Crystals of space group P6_3/m: density, band gap and lattice parameter a

For 6 crystals of space group P6_3/m we compute the density, band gap and lattice parameter a with PW91, using SIESTA, and collect the results in the table below. The mean atomic mass does not come from the calculations. It follows directly from the formula.

| crystal | density (g/cm³) | mean atomic mass (u) | band gap (eV) | a (Å) |
|---|---|---|---|---|
| LaI3 | 5.4 | 130 | 2.3 | 8.7605 |
| Sr3InN3 | 4.8 | 60 | 0.4 | 7.8554 |
| Sr3GaN3 | 4.5 | 54 | 0.6 | 7.6311 |
| Sr3AlN3 | 4.0 | 47 | 0.5 | 7.6405 |
| LaCl3 | 3.8 | 61 | 3.8 | 7.4706 |
| Si3N4 | 3.1 | 20 | 4.1 | 7.6836 |

As a rule, though not without exception, the crystals with the higher density also show the higher mean atomic mass. Sr3GaN3 and LaCl3 depart from the trend. With a density of 4.5 g/cm³, Sr3GaN3 exceeds LaCl3 (3.8 g/cm³), yet the mean atomic mass of Sr3GaN3, 54 u, is lower than that of LaCl3, 61 u. The lower density of LaCl3 compared with Sr3GaN3 comes from the space its atoms fill. With a volume per atom of 26.6 Å³ against 19.6 Å³, LaCl3 falls below Sr3GaN3 in density despite its heavier atoms. We see a steady rise in the density when a single element moves down its group: Sr3AlN3 4.0 g/cm³, Sr3GaN3 4.5 g/cm³, Sr3InN3 4.8 g/cm³. For the density, LaI3 marks the upper end of the table at 5.4 g/cm³, and Si3N4 marks the lower end at 3.1 g/cm³. The band gaps from PW91 tend to be smaller than those found by measurement.